The table contains 11 crystals of space group Imm2 together with their formation energy, minimum direct gap, maximum zone-centre phonon frequency without LO shift and minimum optical phonon frequency, which were calculated with PBEsol in VASP.

| crystal | formation energy (eV/atom) | minimum direct gap (eV) | max. phonon at Γ, no LO shift (cm⁻¹) | min. optical phonon at Γ (cm⁻¹) |
|---|---|---|---|---|
| Cd4HgTe5 | -0.3287 | 0.32 | 154 | 22 |
| Al4BSb5 | 0.0645 | 0.37 | 532 | 49 |
| AlGa2Sb3 | -0.1132 | 0.45 | 313 | 53 |
| B3SbAsP | 0.0636 | 0.45 | 722 | 136 |
| Al3SbP2 | -0.3798 | 0.59 | 428 | 81 |
| ZnCd4Se2S3 | -0.6144 | 0.68 | 308 | 37 |
| Ga2InN3 | -0.3948 | 0.69 | 647 | 126 |
| Al3In2As5 | -0.3281 | 0.86 | 350 | 45 |
| Al3AsP2 | -0.5245 | 1.44 | 431 | 106 |
| MgZn2Te3 | -0.5281 | 1.51 | 261 | 49 |
| KNO2 | -1.0240 | 2.56 | 1332 | 96 |

Al4BSb5 came out with the highest formation energy, 0.0645 eV/atom, and KNO2 with the lowest formation energy, -1.0240 eV/atom. Crystals with a higher formation energy tended to have a smaller minimum direct gap.

An exception to this was B3SbAsP: its formation energy (0.0636 eV/atom) was higher than that of Cd4HgTe5 (-0.3287 eV/atom), but its minimum direct gap (0.45 eV) was larger than that of Cd4HgTe5 (0.32 eV). Al3In2As5 and Al3SbP2 likewise went against the tendency. In our results Al3In2As5 showed the higher formation energy (-0.3281 eV/atom versus -0.3798 eV/atom) together with a larger minimum direct gap (0.86 eV versus 0.59 eV). The mean formation energy was -0.0912 eV/atom for the 4 crystals that contain antimony and -0.5347 eV/atom for the remaining ones.